## Calculated net spin moment per atom, degree of spin polarisation near the Fermi level and density of states near the Fermi level of crystals that contain germanium

Below are calculated values of the net spin moment per atom, degree of spin polarisation near the Fermi level and density of states near the Fermi level for 13 crystals that contain germanium. The method is WC, and the program is FLEUR. The crystal structures had been relaxed with PBE before these calculations. Unlike the other columns, the mean atomic mass comes from the formula alone. These calculations do not show whether all of these crystals can be made. Some exist only on paper.

```
crystal,net moment per atom (μB),mean atomic mass (u),degree of spin polarisation (%),DOS within 0.2 eV of the Fermi level (states/eV per atom)
ZnFe6Ge (P2/m),1.71,59.1,7.13,0.683
Fe6PtGe (P4/mmm),1.80,75.3,23.93,0.799
FeGe (C2/m),0.70,64.2,29.06,0.649
FeGe (NiAs type),0.81,64.2,21.09,0.532
Sc2V2SiGe (P4mm),0.14,48.8,4.46,0.936
MgCo4Ge (P-6m2),0.67,55.4,59.89,1.703
Co7SiGe (P3m1),0.97,57.0,60.08,1.165
Sr2OsGeO6 (Fm-3m),0.20,53.4,60.13,0.423
Al2CoNi2Ge (P4mm),0.09,50.5,5.26,0.493
FeGe (P2_13),0.52,64.2,72.85,0.867
Ti3V3Si2Ge (P-62m),0.15,47.2,37.89,1.073
FeGe (P6_3/mmc),0.97,64.2,58.34,1.069
Fe3Ge (Cu3Au type),1.58,60.0,59.06,0.753
```

In most cases, a higher mean atomic mass goes with a larger net spin moment per atom. FeGe (P2_13) and Co7SiGe go against this tendency. The mean atomic mass of FeGe (P2_13) is higher, 64.2 u against 57.0 u. Yet its net spin moment per atom is smaller, 0.52 μB against 0.97 μB. The same holds for FeGe (C2/m) and ZnFe6Ge. The mean atomic mass of FeGe (C2/m) is 64.2 u, and that of ZnFe6Ge is 59.1 u. So FeGe (C2/m) has the higher mean atomic mass. But the net spin moment per atom of FeGe (C2/m) is smaller, with 0.70 μB against 1.71 μB. The net spin moment per atom ranges from 0.09 μB for Al2CoNi2Ge to 1.80 μB for Fe6PtGe.